## Mean nearest-neighbour distance and density computed for crystals of space group C2/m that contain germanium

Calculations with PBE in Quantum ESPRESSO 7.5 give the mean nearest-neighbour distance and density of the 12 crystals of space group C2/m that contain germanium shown in the table.

```
crystal     mean nearest-neighbour distance (Å)  density (g/cm³)
Na2ZnGeO4                                2.0721             4.76
SiGeSn2                                  2.5546             4.90
Ge3Sn4                                   2.9288             6.44
GePbBr4                                  3.0334             5.30
GeSiC2                                   1.7861             4.56
Y2Al2SiGe                                2.7685             4.58
Ti2SiGe                                  2.6154             5.28
Si3GeO8                                  1.7870             4.66
Mg2GeSn2O8                               1.9816             5.10
Y2AlGe2Sn                                2.8740             5.83
GeO2                                     1.8183             5.12
Ti8Si5Ge3                                2.6248             5.04
```

- A larger mean nearest-neighbour distance mostly goes with a higher density in this table.
- The trend does not hold for every pair. Y2Al2SiGe has the larger mean nearest-neighbour distance (2.7685 Å against 1.8183 Å), yet its density is lower than that of GeO2 (4.58 g/cm³ against 5.12 g/cm³).
- The largest mean nearest-neighbour distance in the table belongs to GePbBr4, with 3.0334 Å. The smallest belongs to GeSiC2, with 1.7861 Å.